I calculated the ionisation energy, minimum direct gap and electron affinity for 8 films that contain germanium with PBE0@PBE, using GPAW 26.7.0, and list the results below. I took the structures from an earlier relaxation at the r2SCAN level.

| crystal | crystal structure | film | ionisation energy (eV) | minimum direct gap (eV) | electron affinity (eV) |
|---|---|---|---|---|---|
| Ge6TeSe5(010) | Cm | 17.8 Å | 5.38 | 1.58 | 3.8 |
| Si2Ge3Sn(010) | Imm2 | 18.2 Å, H-capped | 4.78 | 1.76 | 3.0 |
| SiGe5(010) | Imm2 | 12.1 Å, H-capped | 4.97 | 2.16 | 2.9 |
| GeSnSeS(11-20) | R3m | 8.0 Å | 5.44 | 2.26 | 3.4 |
| Si5Ge(100) | Imm2 | 5.8 Å, H-capped | 5.53 | 2.86 | 2.7 |
| ZrGeTe4(110) | Cmc2_1 | 3.9 Å | 5.82 | 2.86 | 3.0 |
| MgGeO2(001) | Pnma | 15.1 Å | 6.10 | 3.04 | 3.1 |
| GeO2(0001) | P3_221 | 5.7 Å | 9.86 | 4.78 | 5.1 |

Where the minimum direct gap is larger, the ionisation energy tends to be higher too. Si2Ge3Sn(010) goes against this. Its minimum direct gap is larger than that of Ge6TeSe5(010) (1.76 eV against 1.58 eV), yet its ionisation energy is lower (4.78 eV against 5.38 eV). Averaged over the 3 crystals that contain silicon, the ionisation energy is 5.09 eV. For the rest it is 6.52 eV. The ionisation energy is highest for GeO2(0001) and lowest for Si2Ge3Sn(010).